Distance to the site's neighbours and change in volume per atom for a set of mercury-doped crystals that contain nitrogen

All values in the table are calculated. They cover the distance to the site's neighbours and change in volume per atom of 12 mercury-doped crystals that contain nitrogen and come from r2SCAN runs in the unnamed plane-wave code.

| crystal | crystal structure | defect | mean distance to neighbours (Å) | change in volume (%) |
|---|---|---|---|---|
| Al2Ga3InN6 | P-4m2 | Hg-doped, cell of 48 atoms | 2.234 | 0.318 |
| ScAl2In3N6 | P31m | Hg-doped, cell of 36 atoms | 2.248 | 0.420 |
| Mg2InPN4 | Pmn2_1 | Hg-doped, cell of 64 atoms | 2.318 | 0.471 |
| GaIn5N6 | P31m | Hg-doped, cell of 36 atoms | 2.311 | 0.599 |
| InN | wurtzite | Hg-doped, cell of 36 atoms | 2.288 | 0.642 |
| Sc3InN4 | Pmm2 | Hg-doped, +2% biaxial strain in the (001) plane, cell of 32 atoms | 2.360 | 0.814 |
| Al2Ga4As5N | Pm | Hg-doped, cell of 24 atoms | 2.553 | 1.515 |
| ZnCN2 | I-42d | Hg-doped, cell of 48 atoms | 2.269 | 2.148 |
| AlGa2In3N6 | Cm | Hg-doped, cell of 36 atoms | 2.255 | 2.253 |
| AlGa2N3 | P6_3mc | Hg-doped, cell of 36 atoms | 2.215 | 2.306 |
| AlGaIn2N4 | I-4 | Hg-doped, cell of 32 atoms | 2.240 | 2.632 |
| ScAlIn2N4 | P-42m | Hg-doped, cell of 32 atoms | 2.298 | 3.051 |

Across these crystals, the distance to the site's neighbours shows no clear trend with the change in volume per atom. The change in volume per atom ranges from 0.318 % for Hg-doped Al2Ga3InN6 to 3.051 % for Hg-doped ScAlIn2N4.